I have now computed surface energy and mean nearest-neighbour distance for 17 films that contain gallium with PET-OMAD-S, running UPET, and the results are collected in the following table.

| crystal | crystal structure | film | surface energy (J/m²) | mean nearest-neighbour distance (Å) |
|---|---|---|---|---|
| ScZrGa2(110) | Pmmm | 4.8 Å | 1.460 | 2.806 |
| AlGaInSb3(100) | Imm2 | 8.9 Å | 0.498 | 2.682 |
| CaGaPt(010) | Pnma | 8.8 Å | 0.961 | 2.640 |
| GaIn4SbAs4(11-20) | R3m | 8.6 Å | 0.515 | 2.591 |
| Ga5Sb3As2(11-20) | R3m | 4.3 Å | 0.460 | 2.508 |
| Ga3In2As5(11-20) | R3m | 6.2 Å | 0.576 | 2.482 |
| Al2Ga2InAs5(010) | Imm2 | 8.1 Å | 0.655 | 2.463 |
| Al3GaSb2P2(11-20) | R3m | 10.4 Å | 0.582 | 2.456 |
| Al2Ga3As5(11-20) | R3m | 6.1 Å | 0.720 | 2.444 |
| GaAlAs2(100) | P-4m2 | 10.2 Å | 0.712 | 2.440 |
| GaAs(10-10) | wurtzite | 13.8 Å | 0.565 | 2.428 |
| AlGa2In2P5(11-20) | R3m | 7.9 Å | 0.757 | 2.388 |
| AlGa3As2P2(010) | Cm | 7.9 Å | 0.763 | 2.363 |
| Ga3InAs2P2(010) | Cm | 4.0 Å | 0.595 | 2.359 |
| LiGaSe2(11-20) | R3m | 8.1 Å | 0.254 | 2.351 |
| Sc2GaN3(010) | Immm | 6.8 Å | 1.075 | 2.160 |
| ScAlGaN3(010) | C2/c | 4.6 Å | 2.095 | 2.041 |

Among these results, LiGaSe2(11-20) has the lowest surface energy (0.254 J/m²) and ScAlGaN3(010) the highest surface energy (2.095 J/m²). In this table, the mean nearest-neighbour distance and the surface energy show no clear connection. For the 3 entries that contain scandium, I get a mean surface energy of 1.543 J/m². The other crystals give a mean of 0.615 J/m².